Density of states near the Fermi level, distance to the site's neighbours and change in volume per atom for a set of oxygen-doped crystals that contain nitrogen

For each of 11 oxygen-doped crystals that contain nitrogen, the table lists the density of states near the Fermi level, distance to the site's neighbours and change in volume per atom. These are computed values, obtained with PBE as implemented in VASP 6.6.1.

| crystal | crystal structure | defect | DOS within 0.4 eV of the Fermi level (states/eV per atom) | mean distance to neighbours (Å) | change in volume (%) |
|---|---|---|---|---|---|
| V3CN2 | P-3m1 | O-doped, cell of 24 atoms | 0.7 | 2.205 | 0.53 |
| MoN | P6_3mc | O-doped, cell of 32 atoms | 0.4 | 2.251 | 0.25 |
| Nb4N3 | I4/mmm | O-doped, cell of 35 atoms | 0.4 | 2.269 | 0.20 |
| TaRuN | P4/nmm | O-doped, cell of 24 atoms | 0.6 | 2.288 | 0.33 |
| W3MoN4 | P-6m2 | O-doped, cell of 24 atoms | 0.5 | 2.321 | 1.03 |
| ZrHfN2 | P-6m2 | O-doped, cell of 36 atoms | 0.3 | 2.323 | 0.06 |
| In2AsN | R3m | O-doped, −2% biaxial strain in the (0001) plane, cell of 28 atoms | 0.2 | 2.340 | 0.21 |
| YSc2N3 | P-3m1 | O-doped, cell of 36 atoms | 0.1 | 2.346 | -0.25 |
| ZrHf3Nb2N6 | P3m1 | O-doped, cell of 36 atoms | 0.3 | 2.350 | 0.30 |
| Hf4C3N | Pm-3m | O-doped, cell of 32 atoms | 0.2 | 2.376 | -0.25 |
| Zr4C3N | Pm-3m | O-doped, cell of 32 atoms | 0.2 | 2.399 | -0.29 |

In most cases, the crystals with a higher density of states near the Fermi level are also those with a larger change in volume per atom. One exception is O-doped Nb4N3. Its density of states near the Fermi level is higher than that of O-doped ZrHf3Nb2N6 (0.4 states/eV per atom against 0.3 states/eV per atom), and still its change in volume per atom, at 0.20 %, is smaller than that of O-doped ZrHf3Nb2N6, at 0.30 %.